Calculations with PBE in VASP provided the mean nearest-neighbour distance and density of the 12 crystals that contain aluminium in the table. The mean atomic mass in the table is determined by the composition alone and is not an output of the calculations.

| crystal | structure | mean nearest-neighbour distance (Å) | mean atomic mass (u) | density (g/cm³) |
|---|---|---|---|---|
| Al6Co2RhIr3 | P-3m1 | 2.55 | 79.9 | 10.1 |
| AlNi3 | Cu3Au type | 2.52 | 50.8 | 7.4 |
| AlCu | Cmmm | 2.54 | 45.3 | 5.4 |
| AlGa5PN5 | P3m1 | 2.00 | 39.7 | 5.1 |
| Al2Ga7InAs10 | Pm | 2.49 | 70.3 | 4.8 |
| GaAlN2 | P3m1 | 1.92 | 31.2 | 4.6 |
| TiNbAl4 | Amm2 | 2.72 | 41.5 | 4.3 |
| FeAl2O4 | spinel | 1.94 | 24.8 | 4.2 |
| Al4Sb3As3P4 | R3m | 2.48 | 58.7 | 4.0 |
| CrAl2B6 | R-3m | 1.92 | 19.0 | 3.9 |
| Al2GaPN2 | P2_1 | 2.00 | 30.4 | 3.7 |
| BaAl2B2O7 | R32 | 1.57 | 27.1 | 3.0 |

The density ranges from 3.0 g/cm³ for BaAl2B2O7 to 10.1 g/cm³ for Al6Co2RhIr3. Crystals with a higher mean atomic mass tend to have a higher density, although not without exception. Compared with AlGa5PN5, Al4Sb3As3P4 has a higher mean atomic mass (58.7 u against 39.7 u) and nevertheless a lower density (4.0 g/cm³ against 5.1 g/cm³). Al4Sb3As3P4 is the less dense of the two although its atoms are heavier, because its volume per atom is larger (24.500 Å³ against 12.899 Å³ for AlGa5PN5). Al2Ga7InAs10 and AlNi3 also depart from the trend. Al2Ga7InAs10 has the higher mean atomic mass (70.3 u against 50.8 u) but the lower density (4.8 g/cm³ against 7.4 g/cm³). Since density is mean atomic mass over volume per atom, Al2Ga7InAs10 is less dense than AlNi3 despite its heavier atoms: they take up more room (24.243 Å³ against 11.336 Å³).

PBE usually gives volumes slightly larger than measured, and therefore densities slightly too low.